### Density, volume per atom and density of states near the Fermi level of crystals that contain rhodium

The density, volume per atom and density of states near the Fermi level shown below for 17 crystals that contain rhodium were calculated with LDA, with every run done in GPAW.

| crystal | density (g/cm³) | volume per atom (Å³) | DOS within 0.2 eV of the Fermi level (states/eV per atom) |
|---|---|---|---|
| Al3NiRhRu (P4mm) | 7.64 | 12.5 | 0.258 |
| LiGa2Rh (Heusler) | 7.88 | 13.1 | 0.367 |
| RhSn (NiAs type) | 10.03 | 18.3 | 0.367 |
| Al4Ni2AgRh (P4/mmm) | 7.06 | 12.8 | 0.423 |
| Al3Rh (P-6m2) | 5.13 | 14.9 | 0.457 |
| RhPb (R-3m) | 13.78 | 18.7 | 0.507 |
| Al3NiRhIr (P3m1) | 9.53 | 12.6 | 0.523 |
| YRh (CsCl type) | 8.44 | 18.9 | 0.525 |
| YRh2 (cubic Laves) | 9.71 | 16.8 | 0.536 |
| ScRh3B (Pm-3m) | 9.15 | 13.2 | 0.611 |
| YRh3B (Pm-3m) | 9.68 | 14.0 | 0.670 |
| ZnRh (CsCl type) | 10.93 | 12.8 | 0.778 |
| RhRu2 (C2/c) | 12.90 | 13.1 | 0.835 |
| ZrRh (CsCl type) | 9.58 | 16.8 | 0.901 |
| BaRh2 (cubic Laves) | 9.83 | 19.3 | 1.292 |
| PtRh (R-3m) | 17.67 | 14.0 | 1.609 |
| AuRh3 (Cu3Au type) | 14.77 | 14.2 | 1.999 |

- The highest density of states near the Fermi level in the table, 1.999 states/eV per atom, is found for AuRh3. At the other end, Al3NiRhRu has the lowest density of states near the Fermi level, 0.258 states/eV per atom.
- Crystals with a higher density of states near the Fermi level tend to have a higher density as well, though not without exceptions.
- ZrRh goes against the trend when set beside RhPb. Its density of states near the Fermi level is higher, 0.901 states/eV per atom against 0.507 states/eV per atom, while its density is lower, 9.58 g/cm³ against 13.78 g/cm³.
- Mean density of states near the Fermi level: 0.415 states/eV per atom for the 4 crystals that contain aluminium, 0.846 states/eV per atom for all others.

LDA usually gives volumes slightly smaller than measured, and so densities slightly too high. It should be kept in mind that such calculations cannot tell us whether every one of these crystals can actually be made. Some are known only on paper.